We calculated the formation energy and volume per atom of 10 crystals of two elements with MACE-MPA-0+D3(BJ). The runs were done in MACE 0.3.16. The table below collects the results. The mean atomic mass follows from the composition. It is not an output of the calculations.

```
crystal,structure,formation energy (eV/atom),volume per atom (Å³),mean atomic mass (u)
Sc2O3,R-3,-3.68,12.3,27.58
CeO2,fluorite,-3.68,13.3,57.37
SiO2,Pna2_1,-2.99,14.5,20.03
Ag2S,P2_12_12_1,-0.07,18.0,82.60
InO,I4/mmm,-1.45,18.6,65.41
Ta2O5,I4/mmm,-2.85,18.8,63.13
GeO2,Ima2,-1.78,19.3,34.88
SnO2,P6_422,-1.44,22.5,50.24
Sc2Te3,R-3m,-1.17,28.2,94.54
AsI3,R-3,-0.57,35.6,113.91
```

The volume per atom reaches its maximum of 35.6 Å³ for AsI3. Its minimum, 12.3 Å³, belongs to Sc2O3. We observe a positive trend between the volume per atom and the formation energy. Exceptions may occur.

The trend does not hold for GeO2 and Ag2S. GeO2 has a volume per atom of 19.3 Å³, which is larger than the 18.0 Å³ of Ag2S. Its formation energy of −1.78 eV/atom is still lower than the −0.07 eV/atom of Ag2S. We separate the 7 crystals that contain oxygen from the rest. Their mean volume per atom is 17.0 Å³, against 27.3 Å³ for the others.